# Computed density and volume per atom of crystals that contain selenium

Calculations with PET-MAD-S 1.6 in UPET gave the density and volume per atom for 8 crystals that contain selenium, which are tabulated below. The mean atomic mass was not a result of the calculations but followed from the chemical formula.

```
crystal       structure  mean atomic mass (u)  density (g/cm³)  volume per atom (Å³)
Pb2SeS3            Fmm2                 98.26              6.6                 24.84
Cd2Pb2TeSe2S     P4/mmm                119.60              7.3                 27.14
TiCu4GeSe3S3         Cm                 58.98              4.9                 19.87
ZnAlGaSe4           I-4                 68.28              4.7                 24.23
TaVSe5               Pm                 89.54              5.3                 28.07
Cd2PbSe2S         P-3m1                103.67              7.2                 23.98
MgZn2CdSe2S2      P-42m                 61.19              4.4                 23.29
MgSe             P6_3mc                 51.64              3.2                 26.39
```

In general, a higher mean atomic mass went together with a higher density, although not in every case. One deviation concerned ZnAlGaSe4 and TiCu4GeSe3S3. Although ZnAlGaSe4 had the higher mean atomic mass, with 68.28 u against 58.98 u, its density (4.7 g/cm³) was lower than that of TiCu4GeSe3S3 (4.9 g/cm³). The comparison of ZnAlGaSe4 and TiCu4GeSe3S3 showed that the heavier atoms of ZnAlGaSe4 were outweighed by the room they occupied. Its volume per atom was 24.23 Å³, against 19.87 Å³, and since density is mean atomic mass divided by volume per atom, ZnAlGaSe4 was the less dense of the two. Averaged over the 3 crystals that contain lead, the density was 7.0 g/cm³. The remaining crystals averaged 4.5 g/cm³.